### Crystals of space group P-3m1 that contain tellurium compared by density, lattice parameter a and formation energy

The table lists the density, lattice parameter a and formation energy of 7 crystals of space group P-3m1 that contain tellurium, calculated with vdW-DF-C09 in SIESTA 5.4.2. Unlike the other columns, the mean atomic mass comes from the formula alone, not from the calculations.

```
crystal,density (g/cm³),a (Å),formation energy (eV/atom),mean atomic mass (u)
Sc2GeSb2Te7,5.9,4.1985,-0.5703,108.3
Sn3Te2Se,6.3,4.4176,-0.4020,115.1
Ga2Ge2Te5,6.3,4.1190,-0.1824,102.5
GeSnTe4,6.6,4.3199,-0.0875,117.0
Cd3Te2Se,7.2,4.1588,-0.3285,111.9
LiMo3Te6,7.5,3.5491,-0.1325,106.0
Pb3Te2Se,8.2,4.5084,-0.4676,159.3
```

In most cases, a crystal with a larger lattice parameter a also shows a higher mean atomic mass. Compare Sc2GeSb2Te7 with Cd3Te2Se: the lattice parameter a is 4.1985 Å for Sc2GeSb2Te7 and 4.1588 Å for Cd3Te2Se, while the mean atomic mass is 108.3 u and 111.9 u. So the crystal with the larger lattice parameter a here has the lower mean atomic mass.

Crystals that contain selenium, 3 in this table, reach a mean lattice parameter a of 4.3616 Å, while the others average 4.0466 Å. The lattice parameter a ranges from 3.5491 Å for LiMo3Te6 to 4.5084 Å for Pb3Te2Se.